The table below collects the calculated densities of states near the Fermi level of 9 crystals of space group P3m1 that contain phosphorus, obtained with PBE in GPAW 26.7.0. The structures used here had been relaxed beforehand with PBEsol. The mean atomic mass is given by the chemical formula alone and was not calculated.

```json
[
  {"crystal": "AlAs2P2N", "DOS within 0.2 eV of the Fermi level (states/eV per atom)": 0.4, "mean atomic mass (u)": 42.13},
  {"crystal": "Ni2PCl", "DOS within 0.2 eV of the Fermi level (states/eV per atom)": 0.9, "mean atomic mass (u)": 45.95},
  {"crystal": "AlSb2P2N", "DOS within 0.2 eV of the Fermi level (states/eV per atom)": 0.3, "mean atomic mass (u)": 57.74},
  {"crystal": "Ga3SbP2", "DOS within 0.2 eV of the Fermi level (states/eV per atom)": 0.0, "mean atomic mass (u)": 65.48},
  {"crystal": "In3BSbP3", "DOS within 0.2 eV of the Fermi level (states/eV per atom)": 0.2, "mean atomic mass (u)": 71.24},
  {"crystal": "Ga2SbP", "DOS within 0.2 eV of the Fermi level (states/eV per atom)": 0.0, "mean atomic mass (u)": 73.05},
  {"crystal": "AlInSbP", "DOS within 0.2 eV of the Fermi level (states/eV per atom)": 0.1, "mean atomic mass (u)": 73.63},
  {"crystal": "MnCrBiP", "DOS within 0.2 eV of the Fermi level (states/eV per atom)": 0.7, "mean atomic mass (u)": 86.72},
  {"crystal": "Ta2NbWP4", "DOS within 0.2 eV of the Fermi level (states/eV per atom)": 0.3, "mean atomic mass (u)": 95.32}
]
```

Across these crystals, the mean atomic mass does not follow the density of states near the Fermi level in any evident way. Splitting the table, the 5 crystals that contain antimony average 0.1 states/eV per atom in density of states near the Fermi level, and the rest 0.6 states/eV per atom.

Whether every one of these crystals can be made is not something these calculations reveal, and some exist only on paper.